## Results for point defects in crystals that contain cadmium: maximum shift of a host atom and gap between filled and empty levels

The following table holds results for 9 point defects in crystals that contain cadmium, namely their maximum shift of a host atom and gap between filled and empty levels. These were computed with LDA in CP2K.

```
crystal       crystal structure                                      defect  max. shift of a host atom (Å)  gap between filled and empty levels (eV)
Cd6Se5S                      Cm  Se vacancy (site 5 of 5), cell of 23 atoms                          0.840                                      0.95
CdSbSe3                       –         Se vacancy, sheet, cell of 29 atoms                          0.774                                      0.68
Mg4ZnCdO6                  P2/m   O vacancy (site 3 of 4), cell of 23 atoms                          0.026                                      0.46
Cd3Hg3Te4Se2                 Cm  Se vacancy (site 1 of 2), cell of 23 atoms                          1.445                                      0.35
CdTe                   wurtzite           Cd interstitial, cell of 37 atoms                          0.139                                      0.20
Cd5Te2SeS2                  R3m            S interstitial, cell of 31 atoms                          0.953                                      0.13
Cd6SnO8                   Fm-3m            H interstitial, cell of 31 atoms                          0.576                                      0.00
ZnCd2Hg3Te6                P3m1  Hg vacancy (site 3 of 3), cell of 35 atoms                          0.376                                      0.00
Cd2I3Cl                    R-3m           Cd interstitial, cell of 25 atoms                          0.250                                      0.00
```

For these crystals, the maximum shift of a host atom does not follow the gap between filled and empty levels in any clear way. The maximum shift of a host atom ranges from 0.026 Å for the O vacancy in Mg4ZnCdO6 to 1.445 Å for the Se vacancy in Cd3Hg3Te4Se2.